Below are 11 point defects in crystals that contain selenium. For each, the maximum gap near the Fermi level, change in volume per atom and distance to the site's neighbours are given. The values come from rVV10 calculations in the unnamed code.

```
crystal	crystal structure	defect	max. gap near the Fermi level (eV)	change in volume (%)	mean distance to neighbours (Å)
GeSe	Pnma	Mn-doped, cell of 32 atoms	0.70	-0.807	2.5696
WSe2	P6_3/mmc	Cr-doped, cell of 24 atoms	0.69	-0.827	2.4999
ZrSeS	Cm	Ga-doped, cell of 36 atoms	0.67	-0.060	2.7868
Ge2Sn2Se3S	Pm	12.5% Tl	0.56	-0.301	3.0984
WMoSe4	P-6m2	Cl-doped, cell of 24 atoms	0.56	-0.810	2.5518
InSe	R3m	Na-doped, cell of 28 atoms	0.50	-0.039	2.9321
HfSe2	CdI2 type	5.56% In	0.40	0.191	2.8012
Ge2Sb4Te7Se	Cm	Bi-doped, cell of 28 atoms	0.30	0.591	3.1614
Ge2SeS	P2_1/m	Al-doped, cell of 32 atoms	0.29	-0.634	2.4269
Bi2Se3	R-3m	I-doped, cell of 35 atoms	0.23	2.194	3.2394
MoSe2	P6_3/mmc	Ir-doped, cell of 24 atoms	0.22	0.448	2.5899
```

The maximum gap near the Fermi level ranges from 0.22 eV for Ir-doped MoSe2 to 0.70 eV for Mn-doped GeSe. As a rule, the maximum gap near the Fermi level is smaller where the change in volume per atom is larger. The rule is not strict. Compare Na-doped InSe and Al-doped Ge2SeS. The change in volume per atom of Na-doped InSe is larger: -0.039 % against -0.634 %. But its maximum gap near the Fermi level is larger: 0.50 eV against 0.29 eV.